The volume per atom and density of crystals of space group Pmm2 that contain nitrogen

For 11 crystals of space group Pmm2 that contain nitrogen, the volume per atom and density were calculated with LDA, using GPAW 26.7.0. The table collects the results. Unlike the other columns, the mean atomic mass comes from the chemical formula, not from the calculations.

| crystal | mean atomic mass (u) | volume per atom (Å³) | density (g/cm³) |
|---|---|---|---|
| In4As3N | 87 | 23.54 | 6.156 |
| ZrTiI2N2 | 70 | 21.25 | 5.481 |
| InB3P2N2 | 30 | 13.88 | 3.547 |
| GaB3P2N2 | 24 | 13.31 | 2.996 |
| AlB3As2N2 | 30 | 12.97 | 3.797 |
| AlB3P2N2 | 19 | 12.97 | 2.391 |
| YScIn2N4 | 52 | 12.26 | 7.105 |
| TaNbCN | 75 | 10.69 | 11.648 |
| TaNbN2 | 75 | 10.39 | 12.062 |
| TaWCN | 98 | 10.25 | 15.821 |
| TaMoCN | 76 | 10.20 | 12.333 |

The density and the volume per atom tend to move in opposite directions: a higher density usually comes with a smaller volume per atom. The tendency does not hold for In4As3N and AlB3P2N2. The density of In4As3N is higher (6.156 g/cm³ against 2.391 g/cm³), but its volume per atom is larger (23.54 Å³ against 12.97 Å³). Although In4As3N has the larger volume per atom, it is the denser of the two. Its heavier atoms, averaging 87 u against 19 u for AlB3P2N2, are the reason. The 4 crystals that contain tantalum have a mean volume per atom of 10.38 Å³, the others one of 15.74 Å³. A calculated result does not mean that the crystal can be made. Some of these crystals are so far only on paper.